Table of minimum direct gaps for crystals that contain nitrogen

For 10 crystals that contain nitrogen, the minimum direct gaps were calculated with PBE using Quantum ESPRESSO 7.5 and are given below. All calculations start from structures relaxed with PBEsol. Unlike the other columns, the mean atomic mass requires no calculation beyond the formula.

```
crystal	structure	mean atomic mass (u)	minimum direct gap (eV)
Al2BN3	P3m1	17.80	4.1
SnC5N8	I-4	20.77	1.3
KNO2	Cm	21.28	2.6
SiGeN2O	Cc	28.95	3.9
Al3InN4	P6_3mc	31.47	2.6
Ge2PNO	Cc	41.25	2.3
Zn2NCl	P-4m2	45.05	0.7
SnNF	half-Heusler	50.57	0.4
La3Ti2N3O4	I-4m2	51.54	1.0
Sn3N4	P6_3/m	58.88	0.2
```

Among these crystals, the minimum direct gap is largest for Al2BN3, at 4.1 eV, and smallest for Sn3N4, at 0.2 eV. In general, the minimum direct gap is smaller where the mean atomic mass is higher. The tendency fails for Al3InN4 and SnC5N8. Although Al3InN4 has the higher mean atomic mass, 31.47 u against 20.77 u, its minimum direct gap of 2.6 eV is larger than the 1.3 eV of SnC5N8. The 3 crystals that contain tin have a mean minimum direct gap of 0.6 eV. For the others, the mean is 2.5 eV.

Calculations of this kind cannot tell whether each of these crystals can be prepared, and some of them exist only on paper.